Films that contain magnesium: band gap and electron affinity

The table lists band gap and electron affinity for 6 films that contain magnesium, all calculated with PBE+D3(BJ) in SIESTA 5.4.2. The geometries used here come from an earlier relaxation with PBEsol.

```
crystal          crystal structure    film  band gap (eV)  electron affinity (eV)
Mg3ZnSe4(11-20)               R-3m   7.6 Å            1.4                    3.63
MgZn3S4(100)                Pmn2_1   7.7 Å            3.2                    2.86
MgZn2CdO4(010)                  Cm   6.6 Å            1.6                    4.18
MgCdSe2(110)                 I-42d   8.5 Å            2.3                    3.82
MgSn2O5(001)                  Cmcm  15.3 Å            1.0                    5.34
MgCd4Se5(100)                I-4m2   4.3 Å            2.3                    3.41
```

Range of band gap: from 1.0 eV for MgSn2O5(001) up to 3.2 eV for MgZn3S4(100). On the whole, electron affinity and band gap move in opposite directions. Where the electron affinity is larger, the band gap is mostly smaller. Compared with Mg3ZnSe4(11-20), MgZn2CdO4(010) has a larger electron affinity, 4.18 eV against 3.63 eV, and nevertheless a larger band gap, 1.6 eV against 1.4 eV.